### Table of layer spacing, density of states near the Fermi level and work function, sheets that contain selenium

Calculated values of layer spacing, density of states near the Fermi level and work function for 9 sheets that contain selenium follow. Method: rev-vdW-DF2. Program: VASP 6.6.1.

```
crystal,form,layer spacing (Å),DOS within 0.2 eV of the Fermi level (states/eV per atom),work function (eV)
PtSe2,3 layers,5.073,0.21,4.97
MnFeSe2,4 layers,5.743,0.89,4.60
MnSeS,2 layers,5.863,0.46,5.53
TiSe2,"parallel, Se over a deeper Se",6.047,0.31,5.53
ZrSnSe4,2 layers,6.205,0.24,6.07
AlCuSe2,3 layers,6.507,0.20,4.68
MnPSe3,2 layers,6.648,0.41,5.00
Ga2TeSe2,3 layers,9.589,0.29,5.46
CoBi2Se4,2 layers,12.613,0.35,4.80
```

For ZrSnSe4 the work function is 6.07 eV, the largest work function listed. For MnFeSe2 it is 4.60 eV, the smallest work function listed. The density of states near the Fermi level and the work function show no consistent connection here.